Below are 16 films that contain nickel with their density of states near the Fermi level and surface energy. The values were calculated with PBE, using GPAW.

```
crystal         crystal structure    film  DOS within 0.2 eV of the Fermi level (states/eV per atom)  surface energy (J/m²)
Fe2NiCu(110)               P4/mmm   3.6 Å                                                      0.945                   2.01
Al2CoNi(001)                 Cmcm   6.1 Å                                                      0.573                   1.72
NiMoSi(110)          half-Heusler   7.9 Å                                                      1.073                   1.72
NiPdSi2(100)                 P2_1   4.5 Å                                                      0.441                   0.76
Co2NiIr(100)               P2_1/m  15.4 Å                                                      1.284                   2.55
Al2NiCu(110)               P4/mmm   6.2 Å                                                      0.420                   1.27
Al3NiAg2(110)              P4/mmm   8.4 Å                                                      0.354                   0.98
MnNiTe2(10-10)              P-3m1  10.5 Å                                                      0.567                   0.39
CoNiSiGe(100)                P2_1   9.2 Å                                                      0.628                   1.13
NiCu5(001)                   P2/m  12.5 Å                                                      0.494                   1.33
Ni2CuSn(001)                 Cmcm   6.5 Å                                                      0.608                   1.15
Al3Ni2(0001)                P-3m1   4.9 Å                                                      0.331                   1.61
MnNi2Sn(110)              Heusler   8.6 Å                                                      0.653                   1.23
NiRu(11-20)                  R-3m   7.9 Å                                                      1.880                   2.51
MnNi3(111)             Cu3Au type   4.1 Å                                                      1.125                   1.99
NiSi2(111)               fluorite   9.4 Å                                                      0.345                   0.99
```

NiRu(11-20) has the highest density of states near the Fermi level in the table (1.880 states/eV per atom). The lowest density of states near the Fermi level belongs to Al3Ni2(0001) (0.331 states/eV per atom). As a tendency, a higher density of states near the Fermi level goes with a higher surface energy. MnNiTe2(10-10) and Al3Ni2(0001) go against this. The density of states near the Fermi level of MnNiTe2(10-10) is higher (0.567 states/eV per atom against 0.331 states/eV per atom), but its surface energy is lower (0.39 J/m² against 1.61 J/m²).